For 8 point defects in crystals that contain silicon, the substitution energy, change in volume per atom and distance to the site's neighbours were calculated with PET-OMat-S, using UPET, and are collected in the following table.

```
crystal,crystal structure,defect,substitution energy (eV),change in volume (%),mean distance to neighbours (Å)
PdSi,Pnma,"Zn-doped, cell of 32 atoms",-0.172,0.0,2.65
ZrCuSiAs,P4/nmm,"P-doped, cell of 32 atoms",-0.439,-0.8,2.58
WSi2,I4/mmm,"Au-doped, cell of 27 atoms",2.529,1.9,2.69
HfSi2,Cmcm,"Sb-doped, cell of 30 atoms",0.858,2.1,2.82
SiPbC2,P-4m2,"In-doped, cell of 32 atoms",-0.919,-0.6,2.23
HfSiO4,I4_1/amd,"K-doped, cell of 48 atoms",13.990,4.4,2.54
RuSi,CsCl type,"Mn-doped, cell of 32 atoms",0.373,-0.9,2.48
NiSi2,fluorite,"As-doped, cell of 24 atoms",0.834,2.0,2.42
```

The change in volume per atom and the substitution energy broadly rise together: the crystals with a larger change in volume per atom mostly have a higher substitution energy. This does not hold for In-doped SiPbC2 and Mn-doped RuSi. The change in volume per atom of In-doped SiPbC2 is larger (-0.6 % against -0.9 %), but its substitution energy is lower, at -0.919 eV against 0.373 eV. The highest substitution energy in the table is found for K-doped HfSiO4 (13.990 eV), and the lowest for In-doped SiPbC2 (-0.919 eV).

The defect energies are for neutral defects, with atoms exchanged with the pure elements.